### Computed Fermi velocity and formation energy for crystals that contain tungsten

Calculations with PBEsol in VASP give the Fermi velocity and formation energy of 9 crystals that contain tungsten, collected in the table.

| crystal | mean Fermi velocity (×10⁵ m/s) | formation energy (eV/atom) |
|---|---|---|
| NiPtW2 (Pmmm) | 3.6 | −0.08 |
| TiTaW2 (P2/m) | 3.9 | −0.04 |
| Ti3W (R-3m) | 2.9 | 0.03 |
| MnW (CsCl type) | 2.9 | 0.11 |
| TiWSi (P3m1) | 2.2 | 0.01 |
| ReW2 (Fmmm) | 6.7 | 0.09 |
| NiW (R-3m) | 4.3 | 0.23 |
| Ti3W (P4/mmm) | 3.0 | 0.05 |
| InRu2W (Heusler) | 2.1 | 0.15 |

The Fermi velocity varies without a discernible dependence on the formation energy. The formation energy spans from −0.08 eV/atom for NiPtW2 to 0.23 eV/atom for NiW.